For 7 films that contain oxygen, the electron affinity, band gap and ionisation energy were calculated with revPBE, using GPAW 26.7.0, and are collected in the table that follows. All structures entered the calculations in the form obtained from an earlier relaxation with PBEsol.

| crystal | crystal structure | film | electron affinity (eV) | band gap (eV) | ionisation energy (eV) |
|---|---|---|---|---|---|
| TiO2(100) | P4_2/mnm | 4.6 Å | 4.58 | 3.25 | 7.83 |
| HfO2(010) | Pca2_1 | 10.0 Å | 3.41 | 3.61 | 7.02 |
| SiGeN2O(001) | P2_1 | 19.3 Å | 3.32 | 2.86 | 6.19 |
| ZrO2(110) | I4_1/amd | 4.2 Å | 2.58 | 2.56 | 5.14 |
| Cu2O(111) | Pn-3m | 4.9 Å | 4.17 | 0.81 | 4.98 |
| YCuO2(11-20) | R-3m | 3.5 Å | 2.00 | 2.53 | 4.53 |
| BaSrTiO4(100) | I4mm | 9.8 Å | 1.79 | 1.76 | 3.56 |

Among these crystals, HfO2(010) has the largest band gap and Cu2O(111) the smallest. A larger band gap is generally accompanied by a higher ionisation energy in this table. Consider, as a counterexample, HfO2(010) and TiO2(100). The band gap is 3.61 eV for HfO2(010) and 3.25 eV for TiO2(100), whereas the ionisation energy is 7.02 eV and 7.83 eV, so the ionisation energy of HfO2(010) is lower despite its larger band gap.